This table holds band gap, lattice parameter c and lattice parameter b for 8 crystals of space group Cmmm that contain silicon, each obtained from AM05 calculations run in SIESTA.

```
crystal,band gap (eV),c (Å),b (Å)
TiSiO4,1.0,2.794,6.310
VSi,0.0,3.727,4.181
HfSi,0.0,3.819,4.598
ZrSiO4,1.3,2.966,6.562
HfSiO4,1.7,2.954,6.516
NbSiO4,0.0,2.768,6.537
SnSiO4,1.6,2.987,6.470
TiSi,0.0,3.789,4.107
```

The lattice parameter c is largest for HfSi at 3.819 Å and smallest for NbSiO4 at 2.768 Å. Where the lattice parameter c is larger, the lattice parameter b is usually smaller. ZrSiO4 and TiSiO4 go against this: ZrSiO4 has the larger lattice parameter c (2.966 Å against 2.794 Å), yet its lattice parameter b is larger, 6.562 Å against 6.310 Å. The 5 crystals that contain oxygen have a mean lattice parameter c of 2.894 Å, the others one of 3.778 Å.